Computed density, effective electron mass and effective hole mass for crystals of four elements

This brief covers 11 crystals of four elements. Their density, effective electron mass and effective hole mass, as listed in the table, were calculated with PBEsol in VASP 6.6.1.

```
crystal,density (g/cm³),electron mass (mₑ),hole mass (mₑ)
Sc3Al3B2N8 (Pm),3.4,0.455,1.4
CaZr2PbO6 (Pmm2),6.1,0.634,1.1
Mg2SiSnN4 (I-4),4.3,0.256,1.1
BaSc2HfO6 (R32),6.4,0.497,0.9
La4HfTi3O14 (R-3m),6.4,1.038,0.7
ZnPb3Se2S2 (P3m1),6.2,0.482,0.6
MgZnCdTe3 (P6_3mc),5.1,0.095,0.3
Zn3Si2GeP6 (C2),3.7,0.202,0.2
AlGaB2As4 (P-42m),4.8,0.367,0.2
Al3Ga2BAs6 (P31m),4.5,0.081,0.2
Al2InSb2As (Cm),4.7,0.059,0.1
```

- Among the crystals listed, Sc3Al3B2N8 has the largest effective hole mass (1.4 mₑ) and Al2InSb2As the smallest (0.1 mₑ).
- As a rule, though not without exception, the crystals with a larger effective hole mass also show a larger effective electron mass.
- Sc3Al3B2N8 and La4HfTi3O14 run against this tendency. The effective hole mass of Sc3Al3B2N8 is larger (1.4 mₑ against 0.7 mₑ), yet its effective electron mass is smaller (0.455 mₑ against 1.038 mₑ).